**Table of formation energy and density for crystals of space group P3m1**

Data: formation energy and density of 8 crystals of space group P3m1, each value calculated in the unnamed plane-wave code with PBEsol.

| crystal | formation energy (eV/atom) | density (g/cm³) |
|---|---|---|
| Hf2Si4Ge5C | 0.31 | 6.144 |
| GeSn2C5 | 1.19 | 6.118 |
| Ga2BSb2As | 0.08 | 5.671 |
| HfSi5Ge2C4 | 0.15 | 5.084 |
| TiMoSiC3 | 0.14 | 4.831 |
| Si4Ge2SnC3 | 0.05 | 4.739 |
| Si4GeC | 0.29 | 3.219 |
| Si3GeO8 | −2.50 | 2.193 |

The density and the formation energy tend to rise together. An exception: Ga2BSb2As, with a higher density than Si4GeC (5.671 g/cm³ against 3.219 g/cm³), has a formation energy of 0.08 eV/atom, which is lower than the 0.29 eV/atom of Si4GeC. In the table, GeSn2C5 has the highest formation energy, at 1.19 eV/atom, and Si3GeO8 has the lowest formation energy, at −2.50 eV/atom.